## Values of density, density of states near the Fermi level and formation energy in crystals that contain tin

For 11 crystals that contain tin, the table reports the density, density of states near the Fermi level and formation energy as calculated with rev-vdW-DF2 in VASP.

| crystal | structure | density (g/cm³) | DOS within 0.2 eV of the Fermi level (states/eV per atom) | formation energy (eV/atom) |
|---|---|---|---|---|
| SnTe | NiAs type | 6.2 | 0.2 | −0.25 |
| Si2Sn3C3 | P3m1 | 5.6 | 0.2 | 0.35 |
| Si4Ge2SnC3 | P3m1 | 4.6 | 0.2 | 0.10 |
| PdSn4 | Ccce | 7.9 | 0.3 | −0.28 |
| SnPbTeSe2 | R3m | 7.0 | 0.3 | −0.28 |
| HfSnTe4 | P3m1 | 7.0 | 0.4 | −0.44 |
| NiCuAuSn | Pmn2_1 | 11.9 | 0.4 | −0.07 |
| NbGeSnC | R3m | 6.3 | 0.5 | 0.36 |
| HfGeSnC | P3m1 | 7.9 | 0.6 | 0.40 |
| TiSn2Te6 | C2/m | 6.4 | 0.6 | −0.29 |
| Cu2SnPbS5 | P3m1 | 5.8 | 0.7 | −0.29 |

The formation energy ranges from −0.44 eV/atom for HfSnTe4 to 0.40 eV/atom for HfGeSnC. In these crystals, the formation energy does not follow the density of states near the Fermi level in any clear way. A mean formation energy of 0.30 eV/atom holds for the 4 crystals that contain carbon, against −0.27 eV/atom for the rest.